Work function and density of states near the Fermi level in films with (100) faces that contain germanium

This table gives calculated values of the work function and density of states near the Fermi level for 8 films with (100) faces that contain germanium. The calculations were carried out with RPBE in SIESTA. The crystal structures were relaxed beforehand with a different method, PBE.

```
crystal,crystal structure,film,work function (eV),DOS within 0.2 eV of the Fermi level (states/eV per atom)
Pd2Pt6Si3Ge(100),–,"8 Å, Pd at the surface",4.8,0.599
Pt2SiGe(100),–,"8 Å, Ge at the surface",4.7,0.279
Ge5C(100),Imm2,5.7 Å,4.6,0.402
Ta2Pt6Si3Ge(100),–,"8 Å, Ta at the surface",4.5,0.425
NiPdGe(100),P4/nmm,7.3 Å,4.2,0.481
Ta5Ge2As3(100),–,"9 Å, Ge at the surface",4.2,0.651
Pt6Si3GeSn2(100),–,"8 Å, Sn at the surface",4.1,0.360
HfTiSi2Ge2(100),C2,6.6 Å,3.9,0.588
```

In this table, the work function and the density of states near the Fermi level show no clear relation to each other.